## Films that contain potassium: ionisation energy, surface energy and mean nearest-neighbour distance

This section collects ionisation energy, surface energy and mean nearest-neighbour distance for 6 films that contain potassium. All values are my own LDA results from Quantum ESPRESSO 7.5.

| crystal | crystal structure | film | ionisation energy (eV) | surface energy (J/m²) | mean nearest-neighbour distance (Å) |
|---|---|---|---|---|---|
| KNO3(010) | Pnma | 10.6 Å | 6.4 | 0.35 | 1.5284 |
| K2ICl(11-20) | R-3m | 6.8 Å | 5.5 | 0.28 | 3.0817 |
| KScO2(11-20) | R-3m | 7.9 Å | 4.1 | 1.33 | 2.1696 |
| K2Se(111) | antifluorite | 4.3 Å | 3.5 | 0.22 | 3.2186 |
| CsKO(110) | half-Heusler | 9.3 Å | 2.5 | 0.23 | 2.5925 |
| K3P(0001) | P6_3/mmc | 14.6 Å | 2.3 | 0.26 | 3.2109 |

Of all entries, KScO2(11-20) shows the highest surface energy (1.33 J/m²) and K2Se(111) the lowest (0.22 J/m²). On the whole, the mean nearest-neighbour distance falls as the surface energy rises, though not for every pair. K2ICl(11-20) and CsKO(110) go against this: K2ICl(11-20) has the higher surface energy of the two (0.28 J/m² against 0.23 J/m²), yet its mean nearest-neighbour distance is larger (3.0817 Å against 2.5925 Å).